### Distance to the site's neighbours and change in volume per atom of point defects in crystals that contain platinum

For 12 point defects in crystals that contain platinum, distance to the site's neighbours and change in volume per atom were calculated with SevenNet-l3i5 in SevenNet and are tabulated below.

| crystal | crystal structure | defect | mean distance to neighbours (Å) | change in volume (%) |
|---|---|---|---|---|
| Cs2PtI6 | Fm-3m | 25% Ba | 3.953 | −5.03 |
| ZrPtSi | half-Heusler | V-doped, cell of 24 atoms | 2.490 | −1.82 |
| PtIr6 | Immm | 14.3% Co | 2.717 | −0.61 |
| PtIr7 | Cmmm | Ga-doped, cell of 32 atoms | 2.738 | −0.28 |
| Al2Cu3Pt5 | C2/m | 6.67% Zn | 2.705 | −0.27 |
| PdPtTe2 | P2_1/m | 12.5% Ag | 2.826 | 0.67 |
| PtIrO4 | Cmmm | F-doped, cell of 24 atoms | 2.109 | 0.67 |
| HfPtSi2 | Pmc2_1 | 25% Au, −1.2% biaxial strain in the (010) plane | 2.708 | 1.02 |
| Cu3PtSn4 | P2/m | 16.7% Zn | 2.753 | 1.71 |
| LaPt2Si2 | P4/nmm | 25% Ge | 2.518 | 1.92 |
| Al2NiPt | Pmn2_1 | 25% Ga | 2.736 | 2.91 |
| Co2Cu4Pt | R3m | 25% Ag, −3.6% biaxial strain in the (0001) plane | 2.663 | 4.52 |

Across the table, the distance to the site's neighbours gives little indication of the change in volume per atom. For Al2Cu3Pt5 with 6.67% Zn and Co2Cu4Pt with 25% Ag, the distances to the site's neighbours are close (2.705 Å, 2.663 Å), the changes in volume per atom distinctly apart (−0.27 %, 4.52 %). Extremes of change in volume per atom: Co2Cu4Pt with 25% Ag at 4.52 % and Cs2PtI6 with 25% Ba at −5.03 %.